The table lists lattice parameter a and density for 6 crystals of space group P222_1, calculated at the PBE level with CP2K. The mean atomic mass is not a calculated result but follows from the formula.

```
crystal     mean atomic mass (u)   a (Å)  density (g/cm³)
TiSi2Ge4Sn                    64  6.1883             4.30
In4Sb2AsP                    101  6.3913             5.18
GaInSbAs                      95  6.2101             5.25
HfSi2GeO8                     36  5.2242             5.63
GaInSbN                       80  5.0938             5.85
CdHgSeS                      106  6.1003             6.16
```

In4Sb2AsP has the largest lattice parameter a (6.3913 Å), GaInSbN the smallest (5.0938 Å). Where the lattice parameter a is larger, the density is usually lower.

Compared with TiSi2Ge4Sn, In4Sb2AsP has a larger lattice parameter a, 6.3913 Å against 6.1883 Å, but a higher density, 5.18 g/cm³ against 4.30 g/cm³. Despite similar lattice parameters a, 6.1883 Å and 6.2101 Å, the density of TiSi2Ge4Sn (4.30 g/cm³) differs clearly from that of GaInSbAs (5.25 g/cm³).